Calculated band gap, volume per atom, formation energy and density for crystals that contain oxygen

This table gives calculated values of the band gap, volume per atom, formation energy and density for 18 crystals that contain oxygen. All calculations were carried out with PBE in VASP.

```
crystal             band gap (eV)  volume per atom (Å³)  formation energy (eV/atom)  density (g/cm³)
Na2Si2O5 (Ccc2)              4.36                  14.2                     −2.5172              2.4
MgSiO3 (Ibam)                4.35                  14.3                     −2.8033              2.3
SrLaGaO4 (I4mm)              3.36                  13.7                     −2.7161              6.2
TaVIn2O8 (Amm2)              3.10                  14.8                     −2.1402              5.5
GeSnO4 (C2)                  2.49                  20.5                     −1.4531              3.4
ZrIn2SnO6 (R32)              1.26                  13.9                     −1.7537              6.4
TaBrO2 (P4/mmm)              1.25                  20.1                     −2.1317              6.1
WMo2TeO12 (I4mm)             1.11                  14.0                     −1.6879              5.1
Zn3CdO4 (P-43m)              0.29                  13.4                     −1.3009              5.7
TiZn2SiO6 (P4/mmm)           0.00                  10.1                     −1.8209              5.0
K2ZrMoO6 (P4/mmm)            0.00                  13.6                     −2.3641              4.4
Hf3WO8 (P1)                  0.00                  11.4                     −3.0025             10.3
ZrHfCd2O6 (P4/mmm)           0.00                  14.0                     −2.2126              7.0
ReMoO6 (P2_1/m)              0.00                  13.8                     −1.7732              5.7
KLiTi4O8 (F-43m)             0.00                  12.1                     −2.6927              3.6
Sr2VGaO6 (P4/mmm)            0.00                  11.9                     −2.4982              5.5
GaAgO2 (I-42d)               0.00                  14.1                     −1.1616              6.2
LiMnFeO4 (Imma)              0.00                  10.0                     −1.6593              4.3
```

As the band gap becomes larger, the volume per atom mostly becomes larger too, with some exceptions. Compare SrLaGaO4 with GaAgO2: SrLaGaO4 has the larger band gap (3.36 eV against 0.00 eV) but the smaller volume per atom (13.7 Å³ against 14.1 Å³). Calculations of this kind do not tell us whether all of these crystals can actually be made, and some of them exist only on paper.